The table below lists the maximum atomic spin moment and gap between filled and empty levels of 6 point defects in crystals that contain selenium, calculated with r2SCAN+rVV10 in VASP. Each crystal structure had first been relaxed with r2SCAN+D3(BJ), and these calculations build on that.

```
crystal    crystal structure                      defect  max. spin moment of an atom (μB)  gap between filled and empty levels (eV)
MoSe2               P6_3/mmc                       25% V                               1.1                                      0.02
W4TeSe4S3               P3m1  Bi-doped, cell of 36 atoms                               0.2                                      0.00
AlSe                   P-6m2   P-doped, cell of 32 atoms                               0.2                                      0.00
Sn4SeS7                 P3m1  As-doped, cell of 36 atoms                               0.3                                      0.35
Mo2SeS3                 Imm2  Fe-doped, cell of 24 atoms                               2.4                                      0.00
BiSeI                   Pnma   S-doped, cell of 24 atoms                               0.4                                      0.40
```

The maximum atomic spin moment does not follow the gap between filled and empty levels in any clear way here.